### Crystals of space group I4/mcm: volume per atom and density

For 14 crystals of space group I4/mcm, the volume per atom and density were calculated with PBEsol using VASP and are given below. The mean atomic mass listed in the table is obtained from the formula alone.

<table>
<tr><th>crystal</th><th>mean atomic mass (u)</th><th>volume per atom (Å³)</th><th>density (g/cm³)</th></tr>
<tr><td>Bi</td><td>209</td><td>38.4</td><td>9.04</td></tr>
<tr><td>W2B</td><td>126</td><td>12.2</td><td>17.23</td></tr>
<tr><td>Sb</td><td>122</td><td>32.5</td><td>6.22</td></tr>
<tr><td>InTe</td><td>121</td><td>30.6</td><td>6.59</td></tr>
<tr><td>MnSn2</td><td>97</td><td>18.0</td><td>8.98</td></tr>
<tr><td>TiSb2</td><td>97</td><td>21.0</td><td>7.69</td></tr>
<tr><td>Sr</td><td>88</td><td>55.8</td><td>2.61</td></tr>
<tr><td>Al2Au</td><td>84</td><td>17.2</td><td>8.09</td></tr>
<tr><td>Al2Pt</td><td>83</td><td>16.0</td><td>8.61</td></tr>
<tr><td>BaMg2N2</td><td>43</td><td>17.8</td><td>4.00</td></tr>
<tr><td>TiPdO3</td><td>40</td><td>10.8</td><td>6.20</td></tr>
<tr><td>CoSi2</td><td>38</td><td>11.8</td><td>5.39</td></tr>
<tr><td>SrTiO3</td><td>37</td><td>11.8</td><td>5.16</td></tr>
<tr><td>VN2</td><td>26</td><td>7.4</td><td>5.87</td></tr>
</table>

Values of density extend from 2.61 g/cm³, calculated for Sr, up to 17.23 g/cm³, calculated for W2B. A general tendency is observed for the density and the mean atomic mass to rise together. The tendency is not followed by Al2Pt and Sb. Although the density of Al2Pt is higher (8.61 g/cm³ against 6.22 g/cm³), its mean atomic mass is lower than that of Sb (83 u against 122 u). The lower density of Sb compared with Al2Pt, despite its heavier atoms, is explained by the greater volume per atom, 32.5 Å³ against 16.0 Å³. A similar exception is presented by TiPdO3 in comparison with Sr. Although a higher density is computed for TiPdO3 (6.20 g/cm³, against 2.61 g/cm³ for Sr), a mean atomic mass of 40 u is obtained, which is lower than the value of 88 u for Sr. Sr has the heavier atoms, yet it is less dense than TiPdO3. The reason is the volume per atom, which is 55.8 Å³ for Sr and 10.8 Å³ for TiPdO3. Bi and MnSn2 have nearly the same density (9.04 g/cm³ and 8.98 g/cm³), but clearly different values of mean atomic mass (209 u and 97 u).